Computed volume per atom and band gap of crystals of space group Cm that contain selenium

We calculated volume per atom and band gap for 11 crystals of space group Cm that contain selenium. The method was PBEsol, and the program was GPAW 26.7.0. Unlike the other columns, the mean atomic mass follows from the formula and was not calculated.

```
crystal      mean atomic mass (u)  volume per atom (Å³)  band gap (eV)
Cd3Hg3Te5Se                138.00                  33.3          0.000
Sn2TeSe                    111.00                  28.6          0.000
Au2HgSnSe3S                122.78                  25.9          0.000
CdSnTeSe                   109.42                  26.5          0.000
Ir3TeSe5                   122.12                  19.9          0.000
Hf2Sn2SeS7                  74.82                  23.1          0.199
Ge4PbTe3Se2                103.85                  25.6          0.251
MnCdSe2                     81.32                  25.7          0.809
Cd4SeS3                     78.10                  25.4          0.842
ZnCd3Se2S2                  78.08                  24.8          0.866
Zn5Te4Se                    91.63                  26.6          1.120
```

Averaged over the 4 crystals that contain tin, the band gap is 0.050 eV. The remaining crystals give 0.555 eV. Where the mean atomic mass is higher, the band gap is usually smaller. The tendency does not hold for Zn5Te4Se and Hf2Sn2SeS7. Zn5Te4Se has a higher mean atomic mass (91.63 u vs. 74.82 u). Its band gap is nonetheless larger (1.120 eV vs. 0.199 eV).